For a first look at crystals that contain carbon, the table shows the band gap and density of 7 of them, as calculated with LDA in the unnamed code. One column is different from the rest: the mean atomic mass follows from the formula and is not a calculated result.

| crystal | band gap (eV) | density (g/cm³) | mean atomic mass (u) |
|---|---|---|---|
| C3N4 (R3m) | 1.04 | 2.6 | 13 |
| CO2 (P4_32_12) | 6.56 | 3.4 | 15 |
| CO2 (Ima2) | 7.01 | 2.7 | 15 |
| Ti4AlC3 (P6_3/mmc) | 0.00 | 4.6 | 32 |
| Cr2AlC (P6_3/mmc) | 0.00 | 5.6 | 36 |
| YNi2B2C (I4/mmm) | 0.00 | 6.5 | 40 |
| Rb2PdC2 (P-3m1) | 1.52 | 4.1 | 60 |

As a general tendency, the band gap is smaller where the density is higher. Here is one case that does not fit: the density is 3.4 g/cm³ for CO2 (P4_32_12) and 2.6 g/cm³ for C3N4, while the band gap is 6.56 eV for CO2 (P4_32_12) and 1.04 eV for C3N4, so CO2 (P4_32_12) has the larger band gap of the two.